Point defects in crystals that contain oxygen: distance to the site's neighbours, change in volume per atom and maximum gap near the Fermi level

The table below lists the distance to the site's neighbours, change in volume per atom and maximum gap near the Fermi level of 8 point defects in crystals that contain oxygen, calculated with PBEsol in VASP.

| crystal | crystal structure | defect | mean distance to neighbours (Å) | change in volume (%) | max. gap near the Fermi level (eV) |
|---|---|---|---|---|---|
| YAlO3 | R32 | 25% Ti | 2.08 | -4.755 | 2.8 |
| ZrO2 | P4_2/nmc | 25% Nb, −0.5% biaxial strain in the (001) plane | 1.99 | -0.718 | 3.3 |
| NaLiGeTeO6 | R3 | V-doped, cell of 40 atoms | 1.93 | -0.585 | 2.3 |
| MgTiB2O6 | R-3 | 14.3% Cu | 2.11 | -0.228 | 1.7 |
| SnO2 | rutile | N-doped, +2% biaxial strain in the (001) plane, cell of 24 atoms | 2.12 | 0.475 | 0.8 |
| MgSiO3 | C2/m | N-doped, cell of 30 atoms | 1.68 | 0.700 | 2.7 |
| ZnSiO3 | R32 | 25% Al | 1.92 | 1.344 | 3.5 |
| MgZn2O3 | R3 | 8.33% Cl | 2.48 | 5.933 | 1.3 |

Among these crystals, the largest maximum gap near the Fermi level belongs to ZnSiO3 with 25% Al, at 3.5 eV, and the smallest to N-doped SnO2, at 0.8 eV. On the whole, the maximum gap near the Fermi level runs against the distance to the site's neighbours, with a larger distance to the site's neighbours usually accompanied by a smaller maximum gap near the Fermi level. For YAlO3 with 25% Ti and V-doped NaLiGeTeO6, the tendency is reversed. Although YAlO3 with 25% Ti has the larger distance to the site's neighbours (2.08 Å against 1.93 Å), its maximum gap near the Fermi level of 2.8 eV is larger than that of V-doped NaLiGeTeO6, 2.3 eV. An exception of the same kind is ZrO2 with 25% Nb compared with N-doped MgSiO3. Here ZrO2 with 25% Nb has the larger distance to the site's neighbours (1.99 Å against 1.68 Å for N-doped MgSiO3), and its maximum gap near the Fermi level is nevertheless larger (3.3 eV against 2.7 eV).